For 6 crystals of three elements, we calculated the effective hole mass and band gap with LDA (VWN), using FLEUR, and collect the results in the following table. The geometries entering these calculations come from a prior relaxation with rev-vdW-DF2.

```
crystal	hole mass (mₑ)	band gap (eV)
ZrSnS4 (P-3m1)	0.718	0.687
In2ICl (Amm2)	0.322	0.938
In2PI (P-6m2)	5.076	0.721
Tl2ICl (Amm2)	0.346	1.412
TiPtS4 (P2/m)	0.469	0.309
LaTeCl (P6_3mc)	1.462	2.075
```

The band gap is largest for LaTeCl (2.075 eV) and smallest for TiPtS4 (0.309 eV). No clear trend links the band gap to the effective hole mass in this table. Averaged over the 3 crystals that contain chlorine, the band gap is 1.475 eV. For the others, the mean is 0.572 eV.